**Calculated elastic constant C11 and Young's modulus for crystals that contain chlorine**

The elastic constant C11 and Young's modulus given here for 19 crystals that contain chlorine were obtained by calculation, using PET-MAD-S 1.6 as implemented in UPET 0.3.1.

\begin{tabular}{lrr}
\hline
crystal & C11 (GPa) & Young's modulus (GPa) \\
\hline
CaClF (P4/nmm) & 103 & 66.43 \\
Cu4Br3Cl (Pm-3m) & 84 & 29.05 \\
CsRbCl2 (R-3m) & 25 & 20.44 \\
LaCuNCl (R3m) & 84 & 32.44 \\
Cs2AuSbCl6 (P4/mmm) & 62 & 26.25 \\
CsScCl3 (cubic perovskite) & 78 & 53.93 \\
Cs2SnPbCl6 (Fm-3m) & 51 & 25.42 \\
Cs2ScAgCl6 (P4/mmm) & 59 & 31.87 \\
Tl3Br2Cl (P-6m2) & 23 & 18.72 \\
Cd2AsCl (R3m) & 70 & 30.90 \\
CsAgClF (P4/mmm) & 19 & 21.92 \\
Zr2Ge2PCl (P4mm) & 179 & 167.01 \\
Tl2BrCl (P4/mmm) & 41 & 23.02 \\
Na2Zr3Cl8 (R3m) & 68 & 36.50 \\
CsRbInAgCl6 (F-43m) & 51 & 34.12 \\
NaCaLaCl6 (P312) & 40 & 30.49 \\
TlHgCl3 (cubic perovskite) & 60 & 32.31 \\
Cs2PtCl6 (Fm-3m) & 18 & 17.34 \\
InAgCl2 (R-3m) & 36 & 13.57 \\
\hline
\end{tabular}

The Young's modulus ranges from 13.57 GPa for InAgCl2 to 167.01 GPa for Zr2Ge2PCl. The elastic constant C11 and the Young's modulus tend to go together in this table: a higher elastic constant C11 usually comes with a higher Young's modulus. Compare Cu4Br3Cl with CsRbInAgCl6. Although Cu4Br3Cl has the higher elastic constant C11 (84 GPa, against 51 GPa for CsRbInAgCl6), its Young's modulus of 29.05 GPa is lower than the 34.12 GPa of CsRbInAgCl6.